For 11 crystals of space group I-42m that contain oxygen, volume per atom and band gap were calculated with r2SCAN, using VASP. The table gives the results. The mean atomic mass is not a calculated result. It follows from the formula.

| crystal | volume per atom (Å³) | mean atomic mass (u) | band gap (eV) |
|---|---|---|---|
| ZrHf2GeO8 | 10.83 | 54.1 | 4.83 |
| SrCaHf2O6 | 13.19 | 58.1 | 4.81 |
| BaCaHf2O6 | 13.62 | 63.0 | 4.69 |
| SrCaZr2O6 | 13.56 | 40.6 | 4.32 |
| Cs3TaO8 | 19.13 | 59.0 | 3.76 |
| ZrTi3O8 | 10.28 | 30.2 | 2.93 |
| SrCaTi2O6 | 11.61 | 31.9 | 2.59 |
| LiScRu2O6 | 10.87 | 35.0 | 0.00 |
| GaCd2AgO4 | 14.96 | 58.3 | 0.00 |
| NaScRu2O6 | 11.04 | 36.6 | 0.00 |
| Cu2SnO4 | 12.32 | 44.3 | 0.00 |

19.13 Å³ for Cs3TaO8 is the largest volume per atom listed. The smallest is 10.28 Å³, for ZrTi3O8. Mostly, the volume per atom is larger in crystals whose mean atomic mass is higher. The tendency does not always hold. For ZrHf2GeO8, the mean atomic mass is higher than for SrCaTi2O6 (54.1 u against 31.9 u), and still its volume per atom is smaller (10.83 Å³ against 11.61 Å³).